# Calculated band gap and ionisation energy for films that contain chlorine

This table holds calculated band gap and ionisation energy for 6 films that contain chlorine. The method is r2SCAN+D3(BJ), and the program is GPAW. The crystal structures were relaxed beforehand with PBEsol, a different method from the one used here.

```json
[
  {"crystal": "CuCl(110)", "crystal structure": "zinc blende", "film": "5.6 Å", "band gap (eV)": 1.7, "ionisation energy (eV)": 5.461},
  {"crystal": "Cd2AsCl(11-20)", "crystal structure": "P3m1", "film": "4.4 Å", "band gap (eV)": 2.1, "ionisation energy (eV)": 5.740},
  {"crystal": "NaCl(110)", "crystal structure": "rock salt", "film": "5.9 Å", "band gap (eV)": 4.9, "ionisation energy (eV)": 6.373},
  {"crystal": "CsCl(001)", "crystal structure": "rock salt", "film": "10.4 Å", "band gap (eV)": 5.4, "ionisation energy (eV)": 6.108},
  {"crystal": "Na2BrCl(110)", "crystal structure": "P4/mmm", "film": "14.4 Å", "band gap (eV)": 5.5, "ionisation energy (eV)": 6.859},
  {"crystal": "KCl(001)", "crystal structure": "rock salt", "film": "18.7 Å", "band gap (eV)": 5.8, "ionisation energy (eV)": 6.559}
]
```

- Crystals with a larger band gap mostly have a higher ionisation energy too.
- Compare CsCl(001) and NaCl(110). The band gap of CsCl(001) is larger, 5.4 eV against 4.9 eV, but its ionisation energy is lower: 6.108 eV against 6.373 eV.
- The ionisation energy ranges from 5.461 eV for CuCl(110) up to 6.859 eV for Na2BrCl(110).